### Table of density and mean nearest-neighbour distance for crystals of space group P4/mmm

For 9 crystals of space group P4/mmm, the density and mean nearest-neighbour distance given here were calculated with MACE-MPA-0, using MACE. Unlike the other columns, the mean atomic mass comes from the formula alone and not from the calculations.

| crystal | mean atomic mass (u) | density (g/cm³) | mean nearest-neighbour distance (Å) |
|---|---|---|---|
| ZnPt5As | 159.39 | 16.6 | 2.6097 |
| TaCo6W | 89.80 | 12.5 | 2.5383 |
| TaNbRh6 | 111.41 | 12.4 | 2.7611 |
| NiTc | 77.85 | 10.3 | 2.5692 |
| Al5RuW2 | 75.46 | 8.5 | 2.6779 |
| GdBi2IO4 | 95.76 | 8.3 | 2.4598 |
| Al2GaNi4Ge | 53.89 | 7.3 | 2.5142 |
| K3Ta2NbO9 | 47.74 | 6.0 | 2.1838 |
| Sc3InN4 | 38.21 | 5.3 | 2.2461 |

TaNbRh6 shows the largest mean nearest-neighbour distance in the table (2.7611 Å), while the smallest belongs to K3Ta2NbO9 (2.1838 Å). In general, the mean nearest-neighbour distance tends to be larger where the density is higher, though not in every case. TaCo6W goes against this trend. Its density is higher than that of Al5RuW2, 12.5 g/cm³ against 8.5 g/cm³. Yet its mean nearest-neighbour distance is smaller, 2.5383 Å against 2.6779 Å.